Each row of the table is one of 13 point defects in crystals that contain sulfur. The columns hold maximum gap near the Fermi level and substitution energy. These were obtained from calculations with PBE in CP2K 2026.2.

| crystal | crystal structure | defect | max. gap near the Fermi level (eV) | substitution energy (eV) |
|---|---|---|---|---|
| NaS | P6_3/mmc | Br-doped, cell of 32 atoms | 1.2 | −0.439 |
| Pb3SeS2 | I4/mmm | Cl-doped, cell of 30 atoms | 0.4 | −0.286 |
| NaS2 | I-42d | Se-doped, cell of 24 atoms | 1.9 | 0.142 |
| Sn2SeS3 | Imm2 | Te-doped, cell of 24 atoms | 0.2 | 0.337 |
| S | P3_221 | Bi-doped, cell of 27 atoms | 0.8 | 0.447 |
| HfSeS | – | I-doped, sheet, cell of 27 atoms | 1.0 | 0.591 |
| Zn4TeS3 | P-43m | I-doped, cell of 32 atoms | 1.0 | 0.884 |
| Zn2SeS | P-4m2 | Te-doped, cell of 32 atoms | 1.3 | 0.939 |
| MgHg4S5 | R3m | Sb-doped, cell of 30 atoms | 0.2 | 1.165 |
| PbS | I4/mmm | P-doped, −0.5% biaxial strain in the (001) plane, cell of 32 atoms | 0.3 | 1.824 |
| Hf3TeS5 | – | Sb-doped, sheet, cell of 36 atoms | 0.6 | 2.257 |
| Al2S3 | Cc | N-doped, cell of 30 atoms | 2.0 | 2.349 |
| Sc4Se3S3 | – | Cd-doped, sheet, cell of 20 atoms | 1.4 | 4.241 |

In this table, the maximum gap near the Fermi level and the substitution energy show no clear relation. The highest substitution energy in the table is that of Cd-doped Sc4Se3S3, 4.241 eV. The lowest is that of Br-doped NaS, −0.439 eV. The workflow treats the defects as neutral. The reference for exchanged atoms is the pure elements.